Table of ionisation energy and band gap for films that contain tellurium

Below are ionisation energy and band gap of 16 films that contain tellurium. We calculated them with SIESTA 5.4.2 at the PBEsol level. The geometries come from an earlier relaxation with PBE.

```
crystal            crystal structure    film  ionisation energy (eV)  band gap (eV)
LaSbTe(100)                   P4/nmm   8.8 Å                     4.3          0.180
BeTe(11-20)                 wurtzite  16.0 Å                     5.4          2.351
Mg4TeSe3(11-20)                  R3m   8.7 Å                     5.8          2.403
PtBiTe(001)                    P2_13   6.8 Å                     4.6          0.277
Ca4TeCI2(010)                   C2/m  10.4 Å                     2.5          0.716
In2TeS(100)                   Pmn2_1   6.4 Å                     5.3          0.411
MgZn4Te4Se(100)                 Imm2   6.5 Å                     5.3          1.619
GeSn2Te2Se(11-20)               P3m1   4.3 Å                     4.8          0.969
ZnCd4Te5(100)                   Imm2   9.2 Å                     5.3          1.559
CdTe(10-10)                   P3_221   5.3 Å                     5.1          1.060
Ge2SnTe2Se(11-20)               P3m1   6.3 Å                     4.9          0.659
Ge2BiSbTe5(010)                   Cm  12.3 Å                     4.7          0.667
Zn4CdTeS4(010)                   R3m   8.0 Å                     5.6          1.854
AgInTe2(11-20)                   R3m   4.7 Å                     5.4          1.546
AuGe2SbTe5(11-20)               P3m1   4.3 Å                     4.3          0.277
Ge2TeS(010)                       Cm   8.1 Å                     4.9          0.921
```

The highest ionisation energy in the table belongs to Mg4TeSe3(11-20), at 5.8 eV. The lowest belongs to Ca4TeCI2(010), at 2.5 eV. A larger band gap mostly goes with a higher ionisation energy here. An example against the trend: GeSn2Te2Se(11-20) has a band gap of 0.969 eV, In2TeS(100) one of 0.411 eV. The ionisation energy of GeSn2Te2Se(11-20) is 4.8 eV, which is lower than 5.3 eV for In2TeS(100). Likewise, Ca4TeCI2(010) and PtBiTe(001) do not follow the tendency. The band gap is larger for Ca4TeCI2(010) (0.716 eV) than for PtBiTe(001) (0.277 eV). The ionisation energy of Ca4TeCI2(010) is nonetheless lower (2.5 eV vs. 4.6 eV).